The table below gives the electron affinity and ionisation energy for 9 films that contain antimony. All numbers come from HSEsol calculations run in VASP. Before these calculations, all structures were relaxed with r2SCAN.

| crystal | crystal structure | film | electron affinity (eV) | ionisation energy (eV) |
|---|---|---|---|---|
| MgSb2O6(100) | P4_2/mnm | 9.4 Å | 6.13 | 9.488 |
| ZnSnSb2(110) | I-42d | 6.7 Å | 4.74 | 4.990 |
| B3SbAs2(010) | Imm2 | 10.5 Å | 4.51 | 5.189 |
| GaIn2Sb3(010) | Imm2 | 20.3 Å | 4.12 | 4.858 |
| Al2Ga3SbAs3N3(10-10) | P31m | 15.4 Å | 4.09 | 4.732 |
| RbSbF6(11-20) | R-3 | 15.5 Å | 3.97 | 11.494 |
| Hf2InPt2Sb(110) | I-42d | 4.5 Å | 3.93 | 4.215 |
| In3SbAsP(010) | Imm2 | 8.9 Å | 3.92 | 5.141 |
| Ga2In2SbAs3(010) | Cm | 8.4 Å | 3.79 | 5.296 |

The ionisation energy does not show a clear connection to the electron affinity here.